We calculated the densities of 12 crystals that contain fluorine with SevenNet-0, using SevenNet, and collect the results in the table below. The mean atomic mass is determined by the composition and is therefore not an outcome of the calculations.

| crystal | structure | density (g/cm³) | mean atomic mass (u) |
|---|---|---|---|
| Sr3CaHF7 | Amm2 | 3.74 | 36 |
| RbNiF3 | cubic perovskite | 4.71 | 40 |
| RbNaMgF4 | P4/mmm | 2.81 | 30 |
| AlH2F | P4/mmm | 1.81 | 12 |
| LiGaF4 | R-3m | 4.13 | 25 |
| MgF2 | Pa-3 | 3.32 | 21 |
| BaZnF4 | R-3m | 4.92 | 46 |
| Na2ClF | P4/mmm | 2.23 | 25 |
| MgCoF4 | Cmmm | 3.75 | 27 |
| LuTaN2F2 | P-4m2 | 9.86 | 70 |
| Li2F | CdI2 type | 1.41 | 11 |
| CsKF2 | R-3m | 3.63 | 53 |

The density and the mean atomic mass are positively correlated: where the density is higher, the mean atomic mass is usually higher too. Comparing LiGaF4 and CsKF2 shows a deviation from this behaviour, since LiGaF4 combines a higher density (4.13 g/cm³ against 3.63 g/cm³) with a mean atomic mass that is lower (25 u against 53 u).

Although the atoms in CsKF2 are heavier than those in LiGaF4, each occupies more space, 24.01 Å³ compared with 10.23 Å³. Density being mean atomic mass over volume per atom, this larger volume is what makes CsKF2 the less dense crystal. The density ranges from 1.41 g/cm³ for Li2F to 9.86 g/cm³ for LuTaN2F2.